Below are the Young's modulus and Poisson's ratio of 15 crystals of space group P4/mmm. All values come from SevenNet-0 calculations run in SevenNet 0.13.0.

| crystal | Young's modulus (GPa) | Poisson's ratio |
|---|---|---|
| K2NbBiO6 | 189.92 | 0.209 |
| Ba2TaAlO6 | 238.03 | 0.234 |
| Ba3ZrSn2O9 | 210.19 | 0.254 |
| SrZrAl2O6 | 276.79 | 0.270 |
| Sc3InN4 | 266.81 | 0.273 |
| KLaHf2O6 | 224.05 | 0.278 |
| SnPb3S4 | 57.92 | 0.307 |
| Fe3Co2Pt | 151.34 | 0.315 |
| BaSrNb2O6 | 183.41 | 0.319 |
| Fe3CoNi2 | 137.19 | 0.338 |
| CdCo2Si | 154.94 | 0.361 |
| Cr5Ni4Pt | 193.93 | 0.367 |
| Al2CoCu | 96.24 | 0.374 |
| Mn5Ni4Pt | 79.32 | 0.417 |
| AlRu2Mo | 107.92 | 0.432 |

There is an inverse tendency: where the Young's modulus is higher, the Poisson's ratio is usually lower. Cr5Ni4Pt is an exception to this: its Young's modulus is higher than that of SnPb3S4 (193.93 GPa against 57.92 GPa), yet its Poisson's ratio is higher (0.367 against 0.307). The tendency also fails for Sc3InN4 relative to K2NbBiO6. The Young's modulus of Sc3InN4 is higher (266.81 GPa compared with 189.92 GPa), whereas its Poisson's ratio is higher, with 0.273 compared with 0.209. The Poisson's ratio ranges from 0.209 for K2NbBiO6 to 0.432 for AlRu2Mo.